### Crystals that contain phosphorus: elastic constant C11, band gap and bulk modulus

Here we give calculated elastic constant C11, band gap and bulk modulus for 12 crystals that contain phosphorus. All values come from PBE runs in VASP 6.6.1.

| crystal | structure | C11 (GPa) | band gap (eV) | bulk modulus (GPa) |
|---|---|---|---|---|
| AuPS4 | I-4 | 51 | 0.0 | 23 |
| Li5InP | P4/mmm | 63 | 0.0 | 28 |
| Na2LiInP2 | P-4m2 | 87 | 0.4 | 38 |
| Li3LaBiP | P3m1 | 93 | 0.2 | 45 |
| AlInSbP | P3m1 | 83 | 0.0 | 51 |
| In2AsP | P3m1 | 92 | 0.0 | 53 |
| In5AsP4 | I-4m2 | 103 | 0.2 | 57 |
| Ga5InAs3P3 | P3m1 | 127 | 0.5 | 65 |
| Mn4P | Pm-3m | 183 | 0.0 | 77 |
| GaBP2 | P3m1 | 204 | 0.4 | 103 |
| B4P3N | P-43m | 388 | 0.6 | 186 |
| TaP | WC type | 291 | 0.0 | 202 |

Crystals with a higher elastic constant C11 tend to have a higher bulk modulus as well. Despite an elastic constant C11 of 87 GPa, higher than the 83 GPa of AlInSbP, Na2LiInP2 has a bulk modulus of 38 GPa, which is lower than the 51 GPa of AlInSbP. Mean bulk modulus: 49 GPa for the 6 crystals that contain indium, 106 GPa for the others.